Listed here are 11 films with (110) faces that contain silicon with their surface energy and mean nearest-neighbour distance, each obtained from a PET-OMAD-S calculation in UPET 0.3.1.

```json
[
  {"crystal": "TiTaSi4(110)", "crystal structure": "C2/m", "film": "6.9 Å", "surface energy (J/m²)": 2.029, "mean nearest-neighbour distance (Å)": 2.4779},
  {"crystal": "ZrTiSi4(110)", "crystal structure": "F222", "film": "4.3 Å", "surface energy (J/m²)": 1.993, "mean nearest-neighbour distance (Å)": 2.4477},
  {"crystal": "HfSi(110)", "crystal structure": "NiAs type", "film": "9.7 Å", "surface energy (J/m²)": 1.505, "mean nearest-neighbour distance (Å)": 2.6549},
  {"crystal": "TiMoSi2(110)", "crystal structure": "P2_1/m", "film": "9.2 Å", "surface energy (J/m²)": 2.173, "mean nearest-neighbour distance (Å)": 2.4417},
  {"crystal": "IrRuSi2(110)", "crystal structure": "P4/mmm", "film": "6.3 Å", "surface energy (J/m²)": 1.109, "mean nearest-neighbour distance (Å)": 2.4843},
  {"crystal": "TiNbSi4(110)", "crystal structure": "F222", "film": "8.3 Å", "surface energy (J/m²)": 2.531, "mean nearest-neighbour distance (Å)": 2.4903},
  {"crystal": "Si3Ge2C3(110)", "crystal structure": "Fmm2", "film": "11.9 Å", "surface energy (J/m²)": 1.675, "mean nearest-neighbour distance (Å)": 1.9592},
  {"crystal": "VWSi4(110)", "crystal structure": "C2/m", "film": "5.9 Å", "surface energy (J/m²)": 2.410, "mean nearest-neighbour distance (Å)": 2.4830},
  {"crystal": "Si3GeC2(110)", "crystal structure": "C222_1", "film": "13.6 Å", "surface energy (J/m²)": 1.460, "mean nearest-neighbour distance (Å)": 1.9979},
  {"crystal": "BaCaSi4(110)", "crystal structure": "C222_1", "film": "13.0 Å", "surface energy (J/m²)": 0.651, "mean nearest-neighbour distance (Å)": 2.6142},
  {"crystal": "MoSiGe(110)", "crystal structure": "I4mm", "film": "11.6 Å", "surface energy (J/m²)": 1.857, "mean nearest-neighbour distance (Å)": 2.5679}
]
```

Among these crystals, HfSi(110) has the largest mean nearest-neighbour distance (2.6549 Å) and Si3Ge2C3(110) the smallest (1.9592 Å). As far as this table goes, knowing the mean nearest-neighbour distance says little about the surface energy. Close in mean nearest-neighbour distance, at 2.4779 Å and 2.4843 Å, TiTaSi4(110) and IrRuSi2(110) still lie well apart in surface energy, with 2.029 J/m² and 1.109 J/m².